## Formation energy, volume per atom and density of crystals of space group Amm2

Calculated values of the formation energy, volume per atom and density are reported for 12 crystals of space group Amm2. VASP 6.6.1 was used throughout, with PBEsol as the method. The mean atomic mass in the table is not a result of the calculations but follows directly from the chemical formula.

| crystal | formation energy (eV/atom) | volume per atom (Å³) | mean atomic mass (u) | density (g/cm³) |
|---|---|---|---|---|
| Ba3LaTaAl3O12 | −3.0432 | 12.11 | 50.24 | 6.9 |
| BaNaCa5LiN2 | −0.4465 | 30.07 | 39.57 | 2.2 |
| Ni2Pd2PtRuSi3 | −0.6444 | 12.89 | 78.96 | 10.2 |
| Zn3Ga2Au3 | −0.1297 | 15.92 | 115.81 | 12.1 |
| NaLaZr2O6 | −3.2577 | 13.89 | 44.03 | 5.3 |
| La4CrWO12 | −2.9202 | 15.92 | 54.64 | 5.7 |
| RbP3C5 | 0.7128 | 19.00 | 26.49 | 2.3 |
| AlGa3Sb2As2 | −0.1948 | 25.67 | 78.69 | 5.1 |
| W2MoN3 | −0.3875 | 10.05 | 84.28 | 13.9 |
| Si14GeSn | 0.0377 | 20.96 | 36.53 | 2.9 |
| Al12CuRu | −0.1347 | 15.64 | 34.89 | 3.7 |
| Ti3Mn3InP | −0.2752 | 13.52 | 56.78 | 7.0 |

Among the crystals considered, BaNaCa5LiN2 has the largest volume per atom, at 30.07 Å³, while the smallest volume per atom, 10.05 Å³, is obtained for W2MoN3. On the whole, crystals with a larger volume per atom are found to have a lower density. An exception is found for Zn3Ga2Au3 and Ba3LaTaAl3O12. The volume per atom of Zn3Ga2Au3 is larger (15.92 Å³ against 12.11 Å³), yet its density is higher (12.1 g/cm³ against 6.9 g/cm³). Despite its larger volume per atom, Zn3Ga2Au3 is denser than Ba3LaTaAl3O12 because its atoms are heavier on average, with a mean atomic mass of 115.81 u against 50.24 u. As the density is the mean atomic mass divided by the volume per atom, this fully accounts for the result. A further exception is found for AlGa3Sb2As2 and RbP3C5. Although the volume per atom of AlGa3Sb2As2 is larger (25.67 Å³ against 19.00 Å³), its density is higher (5.1 g/cm³ against 2.3 g/cm³). The higher density of AlGa3Sb2As2 compared with RbP3C5 arises entirely from the heavier atoms of AlGa3Sb2As2, whose mean atomic mass is 78.69 u against 26.49 u. The larger volume per atom of AlGa3Sb2As2 is outweighed by this difference in mass, as the density equals the mean atomic mass over the volume per atom. Although Zn3Ga2Au3 and Al12CuRu have nearly equal values of the volume per atom, 15.92 Å³ and 15.64 Å³, the density is 12.1 g/cm³ for Zn3Ga2Au3 and 3.7 g/cm³ for Al12CuRu.